This table gives Poisson's ratio, formation energy and longitudinal speed of sound for 10 crystals that contain tungsten. The values are not measured. They were calculated with PET-MAD-S 1.6, using UPET.

| crystal | structure | Poisson's ratio | formation energy (eV/atom) | longitudinal speed of sound (km/s) |
|---|---|---|---|---|
| Ti6V3WSi6 | P312 | 0.225 | -0.77 | 7.222 |
| W3MoSi7Ge | Cm | 0.163 | -0.29 | 6.721 |
| TiWSi2Ge2 | F222 | 0.195 | -0.25 | 6.095 |
| W4C3 | Cmmm | 0.282 | 0.07 | 6.014 |
| VWGe4 | C2/m | 0.170 | 0.03 | 5.802 |
| W3Mo5 | P2/m | 0.286 | 0.00 | 5.024 |
| TaW2Mo2 | Cm | 0.288 | -0.08 | 4.715 |
| TaWMo2As6 | Cm | 0.212 | -0.29 | 4.550 |
| TaW3 | Ama2 | 0.288 | 0.04 | 4.540 |
| Ta2NbW5 | I4/mmm | 0.309 | -0.07 | 4.205 |

When the crystals are compared by Poisson's ratio, those with a higher Poisson's ratio mostly have a lower longitudinal speed of sound. The tendency does not hold for Ti6V3WSi6 and VWGe4. For Ti6V3WSi6, the Poisson's ratio is 0.225 and the longitudinal speed of sound is 7.222 km/s. For VWGe4, they are 0.170 and 5.802 km/s. So Ti6V3WSi6 has the higher Poisson's ratio but the higher longitudinal speed of sound. Among these crystals, the Poisson's ratio ranges from 0.163 for W3MoSi7Ge to 0.309 for Ta2NbW5.